We calculated the band gaps for 9 crystals that contain zinc and collected the results in the table below. The method was PW91, and the program was Elk. Before these calculations, the crystal structures had been relaxed with PBEsol. Note for beginners: the mean atomic mass was obtained from the chemical formula alone, not from the calculations.

```
crystal,structure,mean atomic mass (u),band gap (eV)
ZnS,zinc blende,49,2.20
ZnSe,wurtzite,72,1.37
MgZnTe2,R3m,86,1.36
ZnTe,zinc blende,96,1.29
ZnGeN2,R-3m,42,0.81
SrZn2P2,P-3m1,56,0.81
ZnSiN2,R3m,30,0.75
SrZn2Sb2,P-3m1,92,0.00
ZnGeN2,R3m,42,0.00
```

Among the crystals, 3 contain nitrogen. Their mean band gap was 0.52 eV, while the others had a mean band gap of 1.17 eV. Sorting the crystals by mean atomic mass did not put the band gap in any clear order.